Antimony-doped crystals, distance to the site's neighbours and change in volume per atom

This entry collects 9 antimony-doped crystals. For each one I list the distance to the site's neighbours and change in volume per atom, calculated in the unnamed plane-wave code at the r2SCAN level.

| crystal | crystal structure | defect | mean distance to neighbours (Å) | change in volume (%) |
|---|---|---|---|---|
| La5Pb3 | P6_3/mcm | Sb-doped, cell of 32 atoms | 3.60 | -0.621 |
| Bi | R-3m | Sb-doped, cell of 32 atoms | 3.32 | -0.366 |
| PbTe | rock salt | Sb-doped, cell of 32 atoms | 3.18 | -0.903 |
| Te | P3_221 | Sb-doped, cell of 27 atoms | 2.90 | -1.287 |
| LaRhSi3 | I4mm | Sb-doped, cell of 25 atoms | 2.78 | 2.701 |
| AgInTe2 | I-42d | Sb-doped, cell of 32 atoms | 2.76 | -0.307 |
| WN | P6_3/mmc | Sb-doped, cell of 32 atoms | 2.42 | 2.755 |
| Ge2SnO6 | C2/c | Sb-doped, cell of 36 atoms | 2.11 | 1.059 |
| Si4SnC5 | R3m | Sb-doped, cell of 70 atoms | 2.11 | 1.273 |

The change in volume per atom and the distance to the site's neighbours tend to move in opposite directions in this table, although a few rows break the pattern. Compare Sb-doped La5Pb3 and Sb-doped Te. The change in volume per atom of Sb-doped La5Pb3 is larger (-0.621 % against -1.287 %), and still its distance to the site's neighbours is larger (3.60 Å against 2.90 Å). Sb-doped LaRhSi3 and Sb-doped Ge2SnO6 likewise do not fit. I get a larger change in volume per atom for Sb-doped LaRhSi3 (2.701 %) than for Sb-doped Ge2SnO6 (1.059 %), and still the distance to the site's neighbours of Sb-doped LaRhSi3 (2.78 Å) is larger than that of Sb-doped Ge2SnO6 (2.11 Å).